**Films that contain oxygen: electron affinity and band gap**

Below are the electron affinity and band gap of 9 films that contain oxygen. They were calculated with PBE0@PBE. The program was GPAW. The geometries come from an earlier relaxation with PBEsol, a separate method.

| crystal | crystal structure | film | electron affinity (eV) | band gap (eV) |
|---|---|---|---|---|
| Si5S2O8(001) | – | 9 Å, S at the surface | 3.34 | 4.96 |
| MgGeO3(001) | C2/c | 5.1 Å | 2.78 | 5.35 |
| MgZn2O3(010) | Imm2 | 19.4 Å | 4.06 | 4.02 |
| HfSiO4(110) | I4_1/amd | 9.3 Å | 2.51 | 7.06 |
| NbNO(001) | P2_1/c | 10.2 Å | 4.30 | 3.61 |
| Li2TaNbO6(11-20) | R-3 | 10.3 Å | 2.82 | 5.75 |
| Ga2O3(100) | C2/m | 6.0 Å | 4.05 | 4.74 |
| LiNbO3(11-20) | R3c | 10.3 Å | 2.77 | 5.75 |
| NaTaO3(11-20) | R3c | 5.5 Å | 0.97 | 6.36 |

As a rule, a larger electron affinity goes with a smaller band gap in this table. HfSiO4(110) and NaTaO3(11-20) go against this tendency. The electron affinity of HfSiO4(110) is larger, at 2.51 eV against 0.97 eV. Yet its band gap is larger, at 7.06 eV against 6.36 eV. No crystal in the table has an electron affinity above that of NbNO(001), which is 4.30 eV. None has an electron affinity below that of NaTaO3(11-20), which is 0.97 eV.